The table below lists the density, volume per atom and band gap of 6 crystals that contain germanium, as calculated with SCAN0 in VASP. It should be stated that the mean atomic mass follows from the formula alone and is not a calculated quantity.

\begin{tabular}{lrrrr}
\hline
crystal & mean atomic mass (u) & density (g/cm³) & volume per atom (Å³) & band gap (eV) \\
\hline
CdGeN2 (I-42d) & 53.26 & 6.900 & 12.819 & 3.06 \\
Be2SiGeP4 (I-4) & 30.33 & 3.005 & 16.761 & 2.38 \\
Be2SiGeAs2P2 (P1) & 41.32 & 3.855 & 17.796 & 2.17 \\
Be2SiGeAs4 (I-4) & 52.30 & 4.588 & 18.929 & 2.04 \\
CdGeP2 (I-42d) & 61.75 & 4.647 & 22.064 & 2.63 \\
CdGeAs2 (I-42d) & 83.72 & 5.644 & 24.633 & 1.29 \\
\hline
\end{tabular}

The table shows a tendency for density and mean atomic mass to increase together, though not without exceptions. The comparison of CdGeN2 with CdGeP2 runs against this tendency. Although the density of CdGeN2 is higher, at 6.900 g/cm³ compared with 4.647 g/cm³, its mean atomic mass of 53.26 u is lower than the 61.75 u of CdGeP2. The atoms of CdGeP2 are heavier than those of CdGeN2. They also occupy more space (22.064 Å³ against 12.819 Å³ per atom), and this accounts for the lower density of CdGeP2. It remains outside the scope of such calculations to show whether all these crystals can be made, and some are known only on paper.